### Tabulated density of states near the Fermi level and work function of sheets that contain sulfur

For 7 sheets that contain sulfur, the density of states near the Fermi level and work function were calculated with rev-vdW-DF2 in CP2K. The values are collected in the following table. Before these calculations, all structures were relaxed with PBE+D3(BJ).

```
crystal                 form  DOS within 0.2 eV of the Fermi level (states/eV per atom)  work function (eV)
TaSeS               3 layers                                                       0.48                5.05
NbWMo2S8        single layer                                                       0.29                5.92
NbW2S6          single layer                                                       0.36                5.95
WS2                 2 layers                                                       0.26                5.80
TaS2      parallel, S over S                                                       0.76                6.13
ReMoS4          single layer                                                       0.50                4.64
NbWMoS6             2 layers                                                       0.36                5.95
```

With 6.13 eV, the work function of TaS2 is the largest in the table. That of ReMoS4, 4.64 eV, is the smallest. The work function and the density of states near the Fermi level show no clear relation in this table.